Here we look at 8 films with (010) faces. For each one, the electron affinity and band gap were calculated with HSE06, using the unnamed plane-wave code. A separate method, r2SCAN, was used to relax the crystal structures before these calculations were run.

```
crystal         crystal structure    film  electron affinity (eV)  band gap (eV)
ZnHg2Te3(010)                Imm2   6.7 Å                   3.692            1.7
FeAsSe(010)                P2_1/c   5.8 Å                   4.307            0.7
Ba3IrO6(010)                 C2/m   6.0 Å                   2.405            2.0
Ga4CdBi4S(010)                R3m   4.4 Å                   3.457            1.4
Nb2Cu3O8(010)                 P-1  14.4 Å                   2.275            0.5
LiCoF4(010)                P2_1/c   7.2 Å                   6.619            3.7
Cu2SnTe3(010)                Imm2   6.4 Å                   4.649            0.5
NbVO5(010)                     Cm   3.7 Å                   4.098            3.8
```

There is no clear link between the band gap and the electron affinity among these crystals. Splitting the table in two is useful here: the 3 crystals that contain oxygen average 2.926 eV in electron affinity, and the others average 4.545 eV.